**A table of crystals that contain selenium with their maximum atomic spin moments**

This table holds calculated maximum atomic spin moments for 9 crystals that contain selenium. The method was LDA, run in CP2K. The geometries come from an earlier relaxation with PBEsol. Unlike the other values, the mean atomic mass is simply worked out from the formula.

| crystal | structure | max. spin moment of an atom (μB) | mean atomic mass (u) |
|---|---|---|---|
| VSe | Cmcm | 2.500 | 64.96 |
| TiCr3Se6 | R3 | 2.881 | 67.77 |
| Cr2CdSe4 | spinel | 3.286 | 76.04 |
| Mn2Cd2Te3Se | Cm | 4.720 | 99.56 |
| MnSe2 | Pa-3 | 1.346 | 70.96 |
| MgCr4CdSe8 | F-43m | 3.296 | 69.75 |
| CrAgSeS | R3m | 3.182 | 67.72 |
| KTiSe2 | R3m | 0.790 | 61.23 |
| Cr4InAgSe8 | F-43m | 3.269 | 75.89 |

- The maximum atomic spin moment ranges from 0.790 μB for KTiSe2 to 4.720 μB for Mn2Cd2Te3Se.
- Here maximum atomic spin moment and mean atomic mass mostly rise together. A larger maximum atomic spin moment usually comes with a higher mean atomic mass.
- CrAgSeS is an exception. Its maximum atomic spin moment is larger than that of MnSe2 (3.182 μB against 1.346 μB). Yet its mean atomic mass is lower: 67.72 u against 70.96 u.